Selected crystals of space group P4/nmm: calculated volume per atom and density

Values of volume per atom and density are given for 16 crystals of space group P4/nmm. They were obtained from PBE calculations run in VASP. Unlike the other columns, the mean atomic mass requires no calculation beyond the formula.

```
crystal  mean atomic mass (u)  volume per atom (Å³)  density (g/cm³)
PtGe                   133.86                 22.63            9.821
InCuO                   64.79                 15.38            6.995
Si2B                    22.33                 11.66            3.180
MgInN                   51.04                 17.14            4.945
SiF2                    22.03                 18.48            1.979
ZnB2P                   29.49                 14.11            3.471
Pr2B                    97.54                 24.34            6.655
GaP                     50.35                 19.54            4.279
Cs2Al                   97.60                 63.45            2.554
GdSeO                   84.07                 19.73            7.076
SnPbF                  114.97                 23.22            8.222
AlAs2                   58.94                 22.77            4.298
InBi                   161.90                 31.25            8.603
KSiH                    22.73                 21.82            1.730
Y2HfF                   93.83                 24.11            6.462
Li4C                     7.95                 13.41            0.985
```

Cs2Al has the largest volume per atom in the table, 63.45 Å³. The smallest is that of Si2B, 11.66 Å³. The table shows a broad positive relation between mean atomic mass and volume per atom: a higher mean atomic mass usually accompanies a larger volume per atom. Counter to this, InCuO combines a higher mean atomic mass than KSiH (64.79 u against 22.73 u) with a smaller volume per atom (15.38 Å³ against 21.82 Å³). The tendency also fails for PtGe relative to Pr2B. With a higher mean atomic mass (133.86 u against 97.54 u), PtGe has a volume per atom of 22.63 Å³, which is smaller than the 24.34 Å³ of Pr2B. Pr2B (mean atomic mass 97.54 u) and Cs2Al (mean atomic mass 97.60 u) are nearly equal in mean atomic mass but not in volume per atom, which is 24.34 Å³ for Pr2B and 63.45 Å³ for Cs2Al.

The volumes obtained with PBE usually exceed measured volumes slightly, which makes the densities slightly too low.